## Formation energy, lattice parameter a and band gap for a set of crystals of space group I-42d

The table lists the formation energy, lattice parameter a and band gap of 11 crystals of space group I-42d, calculated with rMS-RPBEl in VASP.

```
crystal  formation energy (eV/atom)  a (Å)  band gap (eV)
InSn3                        0.0097   8.31            0.0
Sn3Sb                        0.0102   8.37            0.0
SiSn3                        0.1938   7.96            0.0
GeSn3                        0.0667   8.05            0.0
Sn3Bi                        0.0218   8.48            0.0
SiSnAs2                      0.1207   6.86            0.0
CdSiAs2                     −0.1188   5.94            0.9
AlAgSe2                     −0.5713   6.02            1.5
AgBS2                       −0.1592   5.49            2.3
AlAgS2                      −0.7015   5.75            2.3
LiBS2                       −0.7797   5.41            3.0
```

- Crystals with a higher formation energy mostly have a smaller band gap.
- AgBS2 breaks this tendency: its formation energy is higher than that of AlAgSe2 (−0.1592 eV/atom against −0.5713 eV/atom), yet its band gap is larger (2.3 eV against 1.5 eV).
- For the 6 crystals that contain tin, the mean formation energy is 0.0705 eV/atom. For the rest it is −0.4661 eV/atom.